The mean nearest-neighbour distance and band gap shown below were not measured but calculated, with PBEsol in VASP, for 9 crystals of space group P-3m1 that contain bismuth. The values of mean atomic mass are not outcomes of the calculations but follow from the formula of each crystal.

```
crystal,mean nearest-neighbour distance (Å),mean atomic mass (u),band gap (eV)
Cu2AuBi3,2.708,159,0.0
Mg2CdBi2,2.982,116,0.0
Bi2Se,3.011,166,0.0
CsRe2BiO8,1.942,70,0.0
InAu2BiO4,2.083,98,0.2
Bi2O3,2.372,93,1.0
ScBiO3,2.219,60,1.7
YBiO3,2.319,69,2.0
LaBiO3,2.392,79,2.4
```

The band gap and the mean atomic mass generally move in opposite directions here: where the band gap is larger, the mean atomic mass is usually lower. The comparison of InAu2BiO4 with CsRe2BiO8 goes against the trend. Although InAu2BiO4 has the larger band gap of the two, 0.2 eV rather than 0.0 eV, its mean atomic mass is higher: 98 u against 70 u.